We report the density, minimum direct gap and lattice parameter a of 8 crystals of space group P-3m1 that contain selenium, calculated at the LDA level with GPAW.

```
crystal,density (g/cm³),minimum direct gap (eV),a (Å)
MgPb2Se3,7.5,0.305,4.11
ScAgSe2,6.4,0.806,3.81
Sc2Se3,4.7,1.677,3.78
SnSeS,5.5,1.048,3.71
Ga2SeS,4.7,1.154,3.64
Al2SeS,3.1,2.227,3.61
BeSe,4.2,4.154,3.59
MoTeSe,7.8,1.320,3.35
```

BeSe shows the largest minimum direct gap of the set (4.154 eV). At the other end lies MgPb2Se3, with 0.305 eV. A larger lattice parameter a is, for the most part, accompanied by a smaller minimum direct gap. Sc2Se3 and Ga2SeS run counter to this tendency. The lattice parameter a of Sc2Se3 (3.78 Å) exceeds that of Ga2SeS (3.64 Å), whereas the minimum direct gap of Sc2Se3 (1.677 eV) is larger than that of Ga2SeS (1.154 eV). Another deviation concerns Al2SeS and MoTeSe. Although the lattice parameter a of Al2SeS is larger (3.61 Å versus 3.35 Å), its minimum direct gap is larger (2.227 eV versus 1.320 eV). Comparing Al2SeS with BeSe, the lattice parameter a is almost unchanged (3.61 Å and 3.59 Å), yet the minimum direct gap separates them clearly, with 2.227 eV and 4.154 eV.